Mean nearest-neighbour distance and Fermi velocity of crystals that contain gold: calculated values

I calculated the mean nearest-neighbour distance and Fermi velocity of 8 crystals that contain gold with WC, using SIESTA, and the values are collected below.

| crystal | structure | mean nearest-neighbour distance (Å) | mean Fermi velocity (×10⁵ m/s) |
|---|---|---|---|
| Cu3Au | P-6m2 | 2.548 | 10.6 |
| Cu3Au | Cu3Au type | 2.629 | 8.9 |
| Li3Au | Fm-3m | 2.693 | 7.2 |
| AuPd2Ge | Heusler | 2.729 | 6.1 |
| Ta2AgAu | Pmmm | 2.854 | 4.9 |
| Ta2CuAu | Pmmm | 2.754 | 4.8 |
| AuPt | CsCl type | 2.764 | 4.3 |
| LiTa2Au | Pmmm | 2.703 | 4.2 |

Broadly, the mean nearest-neighbour distance falls as the Fermi velocity rises across the table, though not in every case. This does not hold for Ta2AgAu and LiTa2Au. With 4.9 ×10⁵ m/s against 4.2 ×10⁵ m/s, Ta2AgAu has the higher Fermi velocity, yet its mean nearest-neighbour distance is larger: 2.854 Å against 2.703 Å.